**Table of mean nearest-neighbour distance and density: crystals of space group C2/m that contain iridium**

The table lists the mean nearest-neighbour distance and density of 9 crystals of space group C2/m that contain iridium, calculated with PBEsol in GPAW 26.7.0.

```json
[
  {"crystal": "Al3Ir", "mean nearest-neighbour distance (Å)": 2.609, "density (g/cm³)": 7.8},
  {"crystal": "Pd2RhIr", "mean nearest-neighbour distance (Å)": 2.700, "density (g/cm³)": 14.9},
  {"crystal": "IrTe2", "mean nearest-neighbour distance (Å)": 2.618, "density (g/cm³)": 10.6},
  {"crystal": "Co5NiIr2", "mean nearest-neighbour distance (Å)": 2.524, "density (g/cm³)": 13.3},
  {"crystal": "TiIr3O8", "mean nearest-neighbour distance (Å)": 1.955, "density (g/cm³)": 9.9},
  {"crystal": "Mn2CoIr", "mean nearest-neighbour distance (Å)": 2.443, "density (g/cm³)": 13.2},
  {"crystal": "IrSe2", "mean nearest-neighbour distance (Å)": 2.451, "density (g/cm³)": 10.2},
  {"crystal": "IrRu", "mean nearest-neighbour distance (Å)": 2.667, "density (g/cm³)": 17.8},
  {"crystal": "Au3Pd2Ir", "mean nearest-neighbour distance (Å)": 2.788, "density (g/cm³)": 17.4}
]
```

At 2.788 Å, the mean nearest-neighbour distance of Au3Pd2Ir is the largest in the set, and at 1.955 Å, that of TiIr3O8 is the smallest. Where the mean nearest-neighbour distance is larger, the density is usually higher too. The tendency fails for Al3Ir and Mn2CoIr. Although Al3Ir has the larger mean nearest-neighbour distance, 2.609 Å against 2.443 Å, its density of 7.8 g/cm³ is lower than the 13.2 g/cm³ of Mn2CoIr.